## Band gap and surface energy of films with (11-20) faces: Calculated Values

The band gap and surface energy of 10 films with (11-20) faces were computed in VASP 6.6.1 at the PBE level and are listed here.

| crystal | crystal structure | film | band gap (eV) | surface energy (J/m²) |
|---|---|---|---|---|
| Al2PN(11-20) | P3m1 | 3.5 Å | 2.6 | 0.339 |
| AlGa3Sb2As2(11-20) | P3m1 | 4.2 Å | 1.6 | 0.364 |
| AlGa2SbAs2(11-20) | P3m1 | 4.2 Å | 1.4 | 0.416 |
| Ga5AsP4(11-20) | R3m | 3.9 Å | 1.8 | 0.525 |
| AlGaPN(11-20) | R3m | 5.3 Å | 0.7 | 0.729 |
| HfMoN2(11-20) | P-6m2 | 7.3 Å | 0.0 | 1.323 |
| Al4C3(11-20) | R-3m | 8.4 Å | 1.0 | 1.819 |
| Hf3N2(11-20) | R-3m | 6.4 Å | 0.0 | 2.444 |
| RhRu(11-20) | R-3m | 5.4 Å | 0.0 | 2.646 |
| IrRu(11-20) | WC type | 6.8 Å | 0.0 | 3.210 |

Crystals with a larger band gap mostly have a lower surface energy. Ga5AsP4(11-20) and AlGa3Sb2As2(11-20) run against this tendency: Ga5AsP4(11-20) has the larger band gap (1.8 eV against 1.6 eV), yet its surface energy is higher, 0.525 J/m² against 0.364 J/m².